Below you'll find maximum atomic spin moment and change in volume per atom for 8 point defects in crystals that contain silicon. These are calculated values (PBEsol, run in Quantum ESPRESSO 7.5).

```
crystal    crystal structure                                                                defect  max. spin moment of an atom (μB)  change in volume (%)
Si2GeN4               P2_1/m                                            Se-doped, cell of 28 atoms                               0.2                 1.773
TiSiO4                  P2/c                                                               12.5% N                               0.5                 1.482
Si3Bi2O9              P6_3/m                                            Ti-doped, cell of 28 atoms                               0.6                -3.121
Si3GeO8                 P2/m                                                               6.25% P                               0.3                19.089
HfSi3O8                 C2/m                                                               6.25% N                               0.6                 0.578
ZnSiN2                   R3m  Ge-doped, −1.2% biaxial strain in the (0001) plane, cell of 28 atoms                               0.1                 3.509
HfSiO4                 F-43m                                            Al-doped, cell of 24 atoms                               0.1                 2.733
LaNbSi2O8              I-4m2                                            Fe-doped, cell of 48 atoms                               1.4                 0.668
```

Crystals with a larger change in volume per atom mostly have a smaller maximum atomic spin moment, though not in every case. Si3GeO8 with 6.25% P and Al-doped HfSiO4 go against it. The change in volume per atom of Si3GeO8 with 6.25% P is larger than that of Al-doped HfSiO4 (19.089 % and 2.733 %), but the maximum atomic spin moment of Si3GeO8 with 6.25% P is larger: 0.3 μB compared with 0.1 μB. The largest change in volume per atom here belongs to Si3GeO8 with 6.25% P, at 19.089 %. The smallest change in volume per atom belongs to Ti-doped Si3Bi2O9, at -3.121 %.